# Crystals that contain oxygen: effective electron mass and band gap

This brief collects calculated values of effective electron mass and band gap for 6 crystals that contain oxygen. All calculations were done with PW91 in GPAW. Before these calculations, all structures were relaxed with LDA. With PW91, calculated band gaps tend to fall below measured values.

| crystal | structure | electron mass (mₑ) | band gap (eV) |
|---|---|---|---|
| CaCdSi2O6 | C2/c | 0.4 | 3.8 |
| Sr2HfTiO6 | P4mm | 0.6 | 2.7 |
| Ca2MgCdSi4O12 | C2 | 0.4 | 4.5 |
| LaScO3 | P3m1 | 1.1 | 3.6 |
| BaSrHfTiO6 | Pmm2 | 0.6 | 2.6 |
| NaTaSO2 | P4/mmm | 0.3 | 1.3 |

Across these entries, the effective electron mass and the band gap vary without an evident pattern between them. The effective electron mass ranges from 0.3 mₑ for NaTaSO2 to 1.1 mₑ for LaScO3.